## A comparison of density, formation energy and lattice parameter a across crystals of space group P4/nmm

Listed below are 7 crystals of space group P4/nmm, each with its density, formation energy and lattice parameter a, all calculated with r2SCAN+SOC as implemented in the unnamed plane-wave code.

```
crystal   density (g/cm³)  formation energy (eV/atom)  a (Å)
ThSbSe               8.89                     −1.4491  4.291
Lu2BiAs              8.76                     −0.8566  4.866
TaVGe               11.12                     −0.4297  3.588
NbWC                12.20                     −0.4189  3.210
ThBrN                8.00                     −2.2933  4.068
ThCu2Si2             8.33                     −0.5570  4.123
TaSiAs               9.77                     −0.5464  3.500
```

- The table shows a broad tendency for the density to follow the formation energy: where the formation energy is higher, the density is usually higher too.
- ThCu2Si2 departs from this trend. Its formation energy is higher than that of ThSbSe (−0.5570 eV/atom against −1.4491 eV/atom), yet its density is lower (8.33 g/cm³ against 8.89 g/cm³).
- The mean formation energy is −1.4331 eV/atom among the 3 crystals that contain thorium and −0.5629 eV/atom among those that do not.
- Of the crystals listed, NbWC has the highest formation energy, at −0.4189 eV/atom, and ThBrN the lowest formation energy, at −2.2933 eV/atom.